The following table holds the lattice parameter a and transverse speed of sound of 10 crystals of space group Imm2 that contain arsenic. All values come from calculations with PBEsol in VASP.

```json
[
  {"crystal": "In3AsPN", "a (Å)": 4.0100, "transverse speed of sound (km/s)": 2.306},
  {"crystal": "Al3Sb2As", "a (Å)": 4.2569, "transverse speed of sound (km/s)": 2.782},
  {"crystal": "Ga2InAs3", "a (Å)": 4.0998, "transverse speed of sound (km/s)": 2.571},
  {"crystal": "TaNbAs2", "a (Å)": 3.4265, "transverse speed of sound (km/s)": 3.060},
  {"crystal": "AlGa2As2P", "a (Å)": 3.9582, "transverse speed of sound (km/s)": 3.176},
  {"crystal": "Ga3Sb2As", "a (Å)": 4.2236, "transverse speed of sound (km/s)": 2.470},
  {"crystal": "B3SbAs2", "a (Å)": 3.4834, "transverse speed of sound (km/s)": 4.429},
  {"crystal": "Al3BiAs2", "a (Å)": 4.1682, "transverse speed of sound (km/s)": 2.625},
  {"crystal": "B3Sb2As", "a (Å)": 3.5916, "transverse speed of sound (km/s)": 4.037},
  {"crystal": "In3Sb2As", "a (Å)": 4.5210, "transverse speed of sound (km/s)": 1.983}
]
```

The largest value of the transverse speed of sound belongs to B3SbAs2 (4.429 km/s) and the smallest to In3Sb2As (1.983 km/s). The table shows a tendency for the lattice parameter a to decrease as the transverse speed of sound increases. Al3Sb2As departs from this tendency. Its transverse speed of sound is higher than that of In3AsPN (2.782 km/s against 2.306 km/s), but its lattice parameter a is larger (4.2569 Å against 4.0100 Å). For the 3 crystals that contain indium, the mean transverse speed of sound is 2.287 km/s, compared with 3.226 km/s for the rest. The transverse speed of sound falls steadily through the series B3Sb2As 4.037 km/s, Al3Sb2As 2.782 km/s, Ga3Sb2As 2.470 km/s, In3Sb2As 1.983 km/s, in which one element descends its group.